# Formation energy, density, volume per atom and density of states near the Fermi level in a set of crystals of space group Imm2 that contain tin

The following table gives calculated values for the formation energy, density, volume per atom and density of states near the Fermi level of 9 crystals of space group Imm2 that contain tin. All values come from PBE calculations performed in the unnamed code.

| crystal | formation energy (eV/atom) | density (g/cm³) | volume per atom (Å³) | DOS within 0.2 eV of the Fermi level (states/eV per atom) |
|---|---|---|---|---|
| BaRu2SnO6 | -1.32 | 7.160 | 12.9 | 0.64 |
| ZrSi2SnC2 | 0.16 | 5.056 | 15.9 | 0.52 |
| GaSn | 0.07 | 6.546 | 23.9 | 0.49 |
| CuAuSn2 | -0.10 | 9.561 | 21.6 | 0.33 |
| Si2GeSnC2 | 0.35 | 4.874 | 15.4 | 0.28 |
| Si2SnPbC2 | 0.24 | 5.976 | 18.8 | 0.19 |
| GeSn | 0.06 | 5.274 | 30.1 | 0.13 |
| Si4Ge4SnC | 0.25 | 4.294 | 20.6 | 0.11 |
| SiGe5Sn4 | 0.07 | 5.070 | 28.4 | 0.10 |

Of all the entries, CuAuSn2 shows the highest density (9.561 g/cm³) and Si4Ge4SnC the lowest (4.294 g/cm³). As a rule, those crystals whose density is higher have a formation energy that is lower. Not every crystal fits. Si2SnPbC2 has a higher density than SiGe5Sn4 (5.976 g/cm³ against 5.070 g/cm³), but a higher formation energy (0.24 eV/atom against 0.07 eV/atom).